### Calculated band gaps of crystals that contain oxygen

We calculated the band gaps of 8 crystals that contain oxygen with LDA, using ABINIT 10.8.3. The results are given in the table. All structures were first relaxed with PBEsol. The mean atomic mass needs no calculation. It follows from the formula. LDA usually gives band gaps smaller than those measured.

| crystal | band gap (eV) | mean atomic mass (u) |
|---|---|---|
| Sr3SnO (Pm-3m) | 0.000 | 80 |
| Al2GeO4 (spinel) | 1.869 | 27 |
| K3Cr2AgO8 (P-3m1) | 2.090 | 33 |
| HfPbO3 (cubic perovskite) | 2.399 | 87 |
| K3TaO8 (I-42m) | 3.003 | 36 |
| Li2TiSiO5 (P4/nmm) | 3.325 | 19 |
| HfTiO4 (I4_1/amd) | 3.557 | 48 |
| ZrO2 (I4_1/amd) | 3.862 | 41 |

We find no clear link between the mean atomic mass and the band gap here. The band gap is largest for ZrO2 and smallest for Sr3SnO.